Table of lattice parameter a and density for crystals with the antifluorite structure

The table below gives calculated lattice parameter a and density for 13 crystals with the antifluorite structure, obtained with HSE06 as implemented in VASP. The column giving mean atomic mass is obtained from each formula and is not an outcome of the calculations.

| crystal | a (Å) | mean atomic mass (u) | density (g/cm³) |
|---|---|---|---|
| Pt2Si | 5.68 | 139.4 | 15.1 |
| Pd2Si | 5.68 | 80.3 | 8.8 |
| Al2Ir | 5.85 | 82.1 | 8.2 |
| Al2Pt | 5.90 | 83.0 | 8.0 |
| Cu2Ge | 5.68 | 66.6 | 7.2 |
| Ni2Si | 5.25 | 48.5 | 6.7 |
| Al2Ru | 5.80 | 51.7 | 5.3 |
| Al2Co | 5.59 | 37.6 | 4.3 |
| Al2Cu | 5.76 | 39.2 | 4.1 |
| Rb2O | 6.79 | 62.3 | 4.0 |
| Be2Ge | 5.36 | 30.2 | 3.9 |
| Mg2Ge | 6.38 | 40.4 | 3.1 |
| Mg2Si | 6.33 | 25.6 | 2.0 |

In most cases, the entries with a higher mean atomic mass are also those with a higher density. The trend does not hold for Al2Pt and Pd2Si. Although Al2Pt has the higher mean atomic mass of the two (83.0 u versus 80.3 u), its density of 8.0 g/cm³ is lower than that of Pd2Si (8.8 g/cm³). With 17.14 Å³ per atom against 15.24 Å³, Al2Pt is the less dense crystal, even though its atoms are heavier than those of Pd2Si. Rb2O is a further exception: its mean atomic mass of 62.3 u is higher than the 48.5 u of Ni2Si, yet its density of 4.0 g/cm³ is lower than that of Ni2Si (6.7 g/cm³). Although the atoms of Rb2O are heavier than those of Ni2Si, each occupies more space (26.04 Å³ against 12.03 Å³), and this is why Rb2O has the lower density. The entries Ni2Si 6.7 g/cm³, Pd2Si 8.8 g/cm³, Pt2Si 15.1 g/cm³ differ in a single element, taken from successive rows of one group. Going down the group, the density increases each time.